Crystals that contain lithium and their calculated longitudinal speed of sound, band gap, elastic constant C33 and density

For 12 crystals that contain lithium, the longitudinal speed of sound, band gap, elastic constant C33 and density were calculated with LDA, using SIESTA 5.4.2. The results are given in the table below.

| crystal | longitudinal speed of sound (km/s) | band gap (eV) | C33 (GPa) | density (g/cm³) |
|---|---|---|---|---|
| LiAu3O2 (R-3m) | 3.30 | 1.01 | 133.8 | 11.52 |
| LiTaO2 (P6_3/mmc) | 5.90 | 1.93 | 263.8 | 10.00 |
| LiTaNbAgO6 (R3) | 5.76 | 1.93 | 255.0 | 7.25 |
| LiAgSnN2 (P-4m2) | 5.11 | 0.00 | 138.8 | 6.41 |
| LiYTe2 (R-3m) | 3.66 | 0.65 | 62.8 | 5.43 |
| LiAl2AgTe4 (I-4) | 3.59 | 1.96 | 54.4 | 4.86 |
| CsLiSe (P4/nmm) | 3.13 | 2.43 | 37.8 | 4.55 |
| NaLiBr2 (P4/mmm) | 3.82 | 4.54 | 61.1 | 3.58 |
| LiInS2 (P3m1) | 4.19 | 0.61 | 60.1 | 3.55 |
| NaLi5As2 (P3m1) | 5.38 | 0.76 | 74.0 | 2.59 |
| NaLiCl2 (P4/mmm) | 5.26 | 5.65 | 74.4 | 2.28 |
| NaLi5P2 (P3m1) | 7.10 | 0.80 | 77.9 | 1.61 |

On the whole, a higher longitudinal speed of sound goes together with a higher elastic constant C33 in this table. One exception concerns LiInS2 and LiAu3O2. The longitudinal speed of sound is higher for LiInS2 (4.19 km/s) than for LiAu3O2 (3.30 km/s), while the elastic constant C33 of LiInS2, at 60.1 GPa, is lower than that of LiAu3O2, at 133.8 GPa.

The tendency is also not followed by NaLi5As2 relative to LiAgSnN2. At 5.38 km/s, the longitudinal speed of sound of NaLi5As2 is higher than that of LiAgSnN2 (5.11 km/s), whereas the elastic constant C33 of NaLi5As2, at 74.0 GPa, is lower than that of LiAgSnN2, at 138.8 GPa. The longitudinal speed of sound ranges from 3.13 km/s for CsLiSe to 7.10 km/s for NaLi5P2.

Band gaps calculated with LDA are usually smaller than measured ones.